This step of the workflow collects the elastic constant C33, maximum zone-centre phonon frequency without LO shift, Young's modulus and volume per atom of 10 crystals of space group P4/mmm, each calculated with SevenNet-l3i5 using SevenNet 0.13.0. The calculations describe the crystals as given, but they do not establish that all of them can be made. Some have so far existed only on paper.

| crystal | C33 (GPa) | max. phonon at Γ, no LO shift (cm⁻¹) | Young's modulus (GPa) | volume per atom (Å³) |
|---|---|---|---|---|
| TaNb4Mo5 | 286.9 | 202.1 | 124.1 | 17.04 |
| Ba2TaAlO6 | 195.8 | 668.7 | 240.0 | 13.30 |
| TiVPb2O6 | 263.6 | 632.4 | 182.4 | 12.35 |
| NaLaRu2O6 | 248.0 | 637.4 | 124.9 | 12.43 |
| BaRu2SnO6 | 201.3 | 574.6 | 131.6 | 12.89 |
| Ba2NbRuO6 | 245.5 | 659.8 | 192.7 | 13.88 |
| Zr4CuHg | 105.3 | 169.8 | 58.9 | 21.24 |
| Sr5AlHg4 | 44.0 | 129.9 | 36.7 | 32.14 |
| Ba2AlSbO6 | 203.6 | 628.0 | 239.1 | 13.30 |
| In2Pd | 111.0 | 162.9 | 25.8 | 22.24 |

The two ends of the volume per atom column are Sr5AlHg4, whose value of 32.14 Å³ is the largest, and TiVPb2O6, whose value of 12.35 Å³ is the smallest. As a general tendency, the volume per atom and the maximum zone-centre phonon frequency without LO shift move in opposite directions: crystals whose volume per atom is larger usually have a lower maximum zone-centre phonon frequency without LO shift. One exception is Ba2TaAlO6 compared with TiVPb2O6: its volume per atom is larger, 13.30 Å³ against 12.35 Å³, but its maximum zone-centre phonon frequency without LO shift of 668.7 cm⁻¹ is higher than the 632.4 cm⁻¹ of TiVPb2O6. The comparison of Ba2NbRuO6 with BaRu2SnO6 gives a further exception. Although Ba2NbRuO6 reaches a larger volume per atom of 13.88 Å³, compared with 12.89 Å³ for BaRu2SnO6, its maximum zone-centre phonon frequency without LO shift (659.8 cm⁻¹) is higher than that of BaRu2SnO6 (574.6 cm⁻¹). Among the crystals, 6 contain oxygen. Their mean volume per atom is 13.03 Å³, compared with 23.16 Å³ for the remaining ones.